For this part of the work we calculated the volume per atom and band gap of 12 crystals that contain chlorine, using MS2 as implemented in GPAW 26.7.0, and the results are collected in the table below.

```
crystal             volume per atom (Å³)  band gap (eV)
CsCl (zinc blende)                 58.34          4.919
CsCl (P6_3/mmc)                    52.57          5.080
CsCl (rock salt)                   42.79          5.541
In2BrCl (R-3m)                     33.63          1.208
K3BrCl2 (P-6m2)                    32.74          5.047
K2TaCl6 (Fm-3m)                    26.95          0.000
Na3LiCl4 (P-43m)                   26.58          5.666
AgCl (rock salt)                   21.25          1.159
AuCl (rock salt)                   21.22          0.000
CuCl (zinc blende)                 19.41          0.651
CuCl (wurtzite)                    19.40          0.696
LiCl (rock salt)                   16.44          7.339
```

The volume per atom and the band gap do not appear to be connected in any clear way for these crystals. The band gap of K2TaCl6 and of Na3LiCl4 differs clearly (0.000 eV and 5.666 eV) even though their volume per atom is nearly identical (26.95 Å³ and 26.58 Å³).